# Calculated Young's modulus, elastic constant C12 and mean nearest-neighbour distance for crystals of space group P3m1

I ran PET-OMat-S calculations in UPET on 18 crystals of space group P3m1 to get their Young's modulus, elastic constant C12 and mean nearest-neighbour distance. The table gives the results.

| crystal | Young's modulus (GPa) | C12 (GPa) | mean nearest-neighbour distance (Å) |
|---|---|---|---|
| Ba2SbI | 10.45 | 10.2 | 3.48 |
| MgZnHgTe3 | 38.34 | 27.0 | 2.76 |
| Mg5HgTe4Se2 | 33.34 | 31.1 | 2.72 |
| Si7Ge5 | 125.86 | 40.5 | 2.40 |
| GaInP2 | 94.06 | 45.4 | 2.44 |
| CdSnP2 | 57.29 | 45.6 | 2.54 |
| NbSi2C3 | 263.60 | 101.3 | 1.94 |
| MnZn5O6 | 106.49 | 101.4 | 2.01 |
| ScAlN2 | 163.42 | 108.2 | 1.95 |
| Co3NiCu8Ag4 | 123.81 | 117.5 | 2.56 |
| TiCo6Si3Pb3 | 104.47 | 119.6 | 2.48 |
| TiNbN | 219.90 | 120.2 | 2.13 |
| ZrWN | 236.48 | 121.2 | 2.18 |
| NbVN | 233.50 | 133.8 | 2.07 |
| VGaC2 | 139.78 | 142.4 | 1.92 |
| WMoC | 358.17 | 148.5 | 2.12 |
| Hf2CrCN2 | 346.50 | 154.6 | 2.17 |
| NbWMo2Si2C2 | 297.67 | 177.8 | 2.30 |

Where the Young's modulus is higher, the elastic constant C12 tends to be higher too, with some exceptions. An exception I find is NbSi2C3, whose Young's modulus (263.60 GPa) is higher than that of VGaC2 (139.78 GPa) while its elastic constant C12 (101.3 GPa) is lower than that of VGaC2 (142.4 GPa).